# Computed lattice parameter a and effective hole mass of crystals of space group P3m1

Tabulated are calculated lattice parameter a and effective hole mass (rev-vdW-DF2, Quantum ESPRESSO) for 15 crystals of space group P3m1.

```
crystal     a (Å)  hole mass (mₑ)
CuBiNF       3.39           2.205
GeBi3SbTe7   4.36           0.080
Ca3SnCl8     4.11           4.152
Ca3SnBr8     4.25           2.668
W2Te2SeS     3.39           0.922
ZrPbCO       3.76           2.070
Ge2BiSbTe5   4.30           0.057
In4Se3S      4.01           0.118
Ca3SnI8      4.47           2.371
ZrSn2Se3S3   3.75           0.609
Mo4Te7Se     3.52           1.484
ZnPbSe2      4.03           0.539
AuBiNF       3.43           1.381
Sn3Se5S      3.84           0.639
GeBi2Sb2S7   3.95           0.409
```

The effective hole mass is largest for Ca3SnCl8, at 4.152 mₑ, and smallest for Ge2BiSbTe5, at 0.057 mₑ. Lattice parameter a and effective hole mass show no clear relation in this table.